# Crystals of space group P6_3mc and their calculated elastic constant C13, minimum optical phonon frequency, bulk modulus and lattice parameter a

Let's start with the table. It holds the elastic constant C13, minimum optical phonon frequency, bulk modulus and lattice parameter a of 13 crystals of space group P6_3mc, all computed with SevenNet-0 in SevenNet 0.13.0.

```
crystal   C13 (GPa)  min. optical phonon at Γ (cm⁻¹)  bulk modulus (GPa)  a (Å)
YNbInC         92.2                             41.4              107.47   3.36
ErNbInC        94.5                             32.6              116.10   3.35
TiNbInC       103.9                             51.4              133.62   3.17
CuSeCN         29.8                             20.6               32.31   4.00
CaIn2SbP       27.8                             20.9               38.90   4.29
CaAlAsO        32.8                             61.6               54.65   3.89
Sc2SeSO        52.0                             42.5               90.46   3.59
ZrSi2C3       125.4                             43.9              195.40   3.24
NbMnFe4       103.9                             81.0              143.16   4.72
LaNbInC        73.3                             38.1               78.60   3.38
LiRuN          35.8                             23.1               45.94   3.18
TaSiC2        143.8                             55.8              198.04   3.22
CaIn2AsP       30.4                             29.7               51.33   4.16
```

If you sort by elastic constant C13, the bulk modulus tends to climb along with it. It is a tendency, not a strict rule. Not every pair fits. For CuSeCN the elastic constant C13 is 29.8 GPa and for CaIn2SbP it is 27.8 GPa, so CuSeCN is ahead there. Its bulk modulus, however, is lower: 32.31 GPa for CuSeCN, 38.90 GPa for CaIn2SbP. A quick split helps here: the 3 crystals that contain calcium come to 48.29 GPa in mean bulk modulus, the others to 114.11 GPa. Of all the crystals here, TaSiC2 has the highest bulk modulus, at 198.04 GPa, and CuSeCN has the lowest, at 32.31 GPa.